For 8 point defects in crystals that contain tungsten, the defect formation energy and density of states near the Fermi level were calculated with r2SCAN, using GPAW. The results are given in the table below.

```
crystal   crystal structure                                                      defect  defect formation energy (eV)  DOS within 0.4 eV of the Fermi level (states/eV per atom)
WMoSi3Ge               P4mm                         Ge-on-Mo antisite, cell of 24 atoms                         6.028                                                      0.285
W2Si3Ge                Amm2  Si-on-W antisite (next to 2 Ge and 8 Si), cell of 36 atoms                         5.152                                                      0.218
W2MoSi6                Fmmm                          Si-on-W antisite, cell of 27 atoms                         5.128                                                      0.208
NbW3                   Cmmm                   W vacancy (8-fold site), cell of 35 atoms                         4.148                                                      0.553
NbAl6W                 C2/m                            C interstitial, cell of 25 atoms                         1.922                                                      0.342
Ti7WN8                P-3m1                            O interstitial, cell of 33 atoms                         1.203                                                      0.425
NbW4                 I4/mmm                          W-on-Nb antisite, cell of 25 atoms                         0.239                                                      0.381
Ta2W                 P4/mmm           W-on-Ta antisite (next to 8 Ta), cell of 24 atoms                        -0.204                                                      0.845
```

The defect formation energy ranges from -0.204 eV for the W-on-Ta antisite in Ta2W to 6.028 eV for the Ge-on-Mo antisite in WMoSi3Ge. In most cases, a higher defect formation energy goes together with a lower density of states near the Fermi level.

One exception: the Ge-on-Mo antisite in WMoSi3Ge has a higher defect formation energy than the Si-on-W antisite in W2MoSi6 (6.028 eV against 5.128 eV), while the density of states near the Fermi level of the Ge-on-Mo antisite in WMoSi3Ge is higher (0.285 states/eV per atom against 0.208 states/eV per atom). Taking the 3 crystals that contain silicon as one group, their mean defect formation energy is 5.436 eV. The remaining crystals have a mean of 1.462 eV. Each defect is neutral, and the pure elements serve as the source and sink for the atoms exchanged.